Crystals of space group P-6m2, with computed lattice parameter a and density

The table below lists the lattice parameter a and density of 10 crystals of space group P-6m2, as calculated with LDA in ABINIT. The mean atomic mass is included for reference. It is fixed by the formula and does not come from the calculations.

```
crystal  mean atomic mass (u)  a (Å)  density (g/cm³)
NiRh3                      92   2.64           12.107
VWN2                       66   2.78           12.024
Ta2VN3                     76   2.85           12.983
Ta2NbN3                    83   2.91           13.217
B2AsN                      28   3.01            3.603
ZrHfC2                     73   3.30           10.024
Ga2CO                      42   3.45            6.190
GaS                        51   3.54            4.117
AlBAs2                     47   3.75            3.704
Y2BrNF2                    52   3.88            5.100
```

If the crystals are compared pairwise, the one with the larger lattice parameter a mostly has the lower density. The trend does not hold for Y2BrNF2 and B2AsN: although Y2BrNF2 has the larger lattice parameter a of the two (3.88 Å against 3.01 Å), its density of 5.100 g/cm³ is higher than the 3.603 g/cm³ of B2AsN. The same is observed for Ta2NbN3 relative to NiRh3: with 2.91 Å against 2.64 Å, the lattice parameter a of Ta2NbN3 is larger, and yet its density is higher, at 13.217 g/cm³ compared with 12.107 g/cm³. At one end of the range lies Y2BrNF2, whose lattice parameter a of 3.88 Å is the largest in the table. At the other end lies NiRh3, with 2.64 Å. It is known that LDA tends to give slightly smaller volumes than measured. The densities are correspondingly slightly too high.